# Computed bulk modulus, density and mean nearest-neighbour distance for crystals that contain oxygen

The bulk modulus, density and mean nearest-neighbour distance of the 16 crystals that contain oxygen in the following table are calculated values, obtained with PET-OMat-S as implemented in UPET 0.3.1.

| crystal | bulk modulus (GPa) | density (g/cm³) | mean nearest-neighbour distance (Å) |
|---|---|---|---|
| Ba2TaInO6 (P4/mmm) | 133 | 7.42 | 2.20 |
| ReW2O9 (P4/mmm) | 223 | 6.83 | 1.91 |
| Sr2NiOsO6 (P4/mmm) | 124 | 6.82 | 2.11 |
| La3MnAl2O9 (P4/mmm) | 171 | 6.48 | 2.07 |
| In2NiO4 (spinel) | 137 | 6.31 | 2.10 |
| MoSnO4 (I4_1md) | 194 | 6.28 | 2.05 |
| Ba2ZrTiO6 (Amm2) | 121 | 5.84 | 2.14 |
| Fe3NiO4 (Pm-3m) | 148 | 5.82 | 2.18 |
| Ti3WO8 (C2/m) | 210 | 5.67 | 1.98 |
| HfTi2SnO8 (P2) | 171 | 5.54 | 1.96 |
| TiNbO4 (Pmn2_1) | 206 | 4.93 | 1.99 |
| Mn2AlAgO4 (I-42m) | 109 | 4.74 | 1.94 |
| Al4NiPdO8 (F-43m) | 180 | 4.64 | 1.96 |
| GeO2 (R32) | 43 | 2.99 | 1.76 |
| Li2FeO4 (Cmcm) | 51 | 2.91 | 1.76 |
| Li7VO6 (R3) | 94 | 2.62 | 1.91 |

- In general, a larger mean nearest-neighbour distance goes along with a higher density in this set.
- The tendency does not hold for every pair. Fe3NiO4 has the larger mean nearest-neighbour distance (2.18 Å against 1.91 Å for ReW2O9), yet its density of 5.82 g/cm³ is lower than that of ReW2O9, at 6.83 g/cm³.
- The density is highest for Ba2TaInO6, at 7.42 g/cm³, and lowest for Li7VO6, at 2.62 g/cm³.